Worked example: maximum shift of a host atom and gap between filled and empty levels of point defects in crystals that contain selenium

This table gives calculated values of maximum shift of a host atom and gap between filled and empty levels for 17 point defects in crystals that contain selenium. The calculations were done with PBE in VASP.

| crystal | crystal structure | defect | max. shift of a host atom (Å) | gap between filled and empty levels (eV) |
|---|---|---|---|---|
| PtSe2 | – | Pt-on-Se antisite, sheet, cell of 36 atoms | 0.03 | 1.365 |
| Sc4Se3S3 | – | Se-on-S antisite (6-fold site), sheet, cell of 20 atoms | 0.07 | 1.476 |
| Pb2SeS | R-3m | Se-on-Pb antisite, cell of 28 atoms | 0.17 | 0.519 |
| AlInSe3 | R3c | In vacancy, cell of 29 atoms | 0.17 | 0.000 |
| Na3SbSe3 | P2_13 | Se-on-Sb antisite, cell of 28 atoms | 0.18 | 0.159 |
| Ge3SnSe3S | R3m | Se vacancy (site 2 of 3), cell of 31 atoms | 0.21 | 0.000 |
| Cd8Te6SeS | Pmm2 | Cd vacancy (next to 1 Se and 3 Te), cell of 31 atoms | 0.29 | 0.000 |
| GeSb2Te3Se | – | Te vacancy (next to 3 Ge and 3 Sb), sheet, cell of 27 atoms | 0.30 | 0.413 |
| SnPbSe2 | P4/nmm | H interstitial, cell of 33 atoms | 0.31 | 0.000 |
| CdPbSeS | R3m | Se vacancy, cell of 27 atoms | 0.36 | 0.515 |
| Se | P3_121 | O interstitial, cell of 28 atoms | 0.46 | 0.952 |
| Zn5CdSeS5 | P3m1 | S vacancy (site 5 of 5), cell of 35 atoms | 0.51 | 1.761 |
| KAg3Se2 | C2/m | Ag vacancy (next to 7 Ag and 3 Se), cell of 35 atoms | 0.62 | 0.000 |
| MgZnSeS | P3m1 | S vacancy, cell of 35 atoms | 0.75 | 1.553 |
| Sb4Te5Se | – | Se-on-Sb antisite (next to 1 Se and 5 Te), sheet, cell of 20 atoms | 0.77 | 0.000 |
| Cd4TeSe2S | P3m1 | Se vacancy (site 1 of 2), cell of 31 atoms | 1.14 | 0.464 |
| MgCd2Te2Se | P3m1 | Te vacancy (next to 4 Cd), cell of 23 atoms | 1.16 | 1.105 |

The maximum shift of a host atom ranges from 0.03 Å for the Pt-on-Se antisite in PtSe2 up to 1.16 Å for the Te vacancy in MgCd2Te2Se. If you compare the gap between filled and empty levels with the maximum shift of a host atom, you will not find any clear pattern here. The 5 crystals that contain tellurium have a mean maximum shift of a host atom of 0.73 Å, while the rest have a mean of 0.32 Å.